### Results for crystals of three elements: effective electron mass and band gap

The following table contains calculated effective electron mass and band gap for 7 crystals of three elements. The calculations were done with TASK in GPAW. The crystal structures had been relaxed with r2SCAN+rVV10 before these calculations. The column with the mean atomic mass is determined by the formula of each crystal rather than by the calculations.

\begin{tabular}{lrrrr}
\hline
crystal & structure & electron mass (mₑ) & band gap (eV) & mean atomic mass (u) \\
\hline
B3PN2 & R32 & 1.0 & 2.5 & 15 \\
SnPbBr4 & P4/nmm & 0.4 & 2.3 & 108 \\
B3AsN2 & R32 & 0.8 & 1.9 & 23 \\
Ge7SnSe8 & Cm & 0.3 & 1.4 & 79 \\
GeSn3Se4 & Cmc2\_1 & 0.2 & 1.4 & 93 \\
CdSnO2 & P4mm & 0.4 & 1.2 & 66 \\
Sn2TeSe & Pmn2\_1 & 0.2 & 0.9 & 111 \\
\hline
\end{tabular}

Looking at the mean atomic masses and effective electron masses together, a higher mean atomic mass is mostly accompanied by a smaller effective electron mass. The tendency does not hold for SnPbBr4 and Ge7SnSe8. The mean atomic mass of SnPbBr4 is higher (108 u, against 79 u for Ge7SnSe8). Its effective electron mass is larger (0.4 mₑ, against 0.3 mₑ). Averaged over the 3 crystals that contain selenium, the effective electron mass is 0.2 mₑ. For the remaining crystals, the mean is 0.7 mₑ.